## Selected yttrium vacancies: calculated maximum shift of a host atom and defect formation energy

This table contains calculated maximum shift of a host atom and defect formation energy for 6 yttrium vacancies. Method: LDA. Code: VASP.

| crystal | crystal structure | defect | max. shift of a host atom (Å) | defect formation energy (eV) |
|---|---|---|---|---|
| YPt2 | cubic Laves | Y vacancy, cell of 23 atoms | 0.48 | 2.57 |
| YScInN3 | P3m1 | Y vacancy, cell of 23 atoms | 0.16 | 8.92 |
| Y2Sc3AlN6 | P3m1 | Y vacancy (site 2 of 2), cell of 35 atoms | 0.16 | 8.83 |
| YSc2AlN4 | R3m | Y vacancy, cell of 31 atoms | 0.12 | 8.16 |
| YSc2N3 | P4/mmm | Y vacancy, cell of 47 atoms | 0.11 | 9.43 |
| YCu4Pt | F-43m | Y vacancy, cell of 23 atoms | 0.07 | 4.36 |

Sorting by defect formation energy does not bring the values of maximum shift of a host atom into any recognizable order. All defects are taken as neutral, and their energies are for atoms exchanged with the pure elements.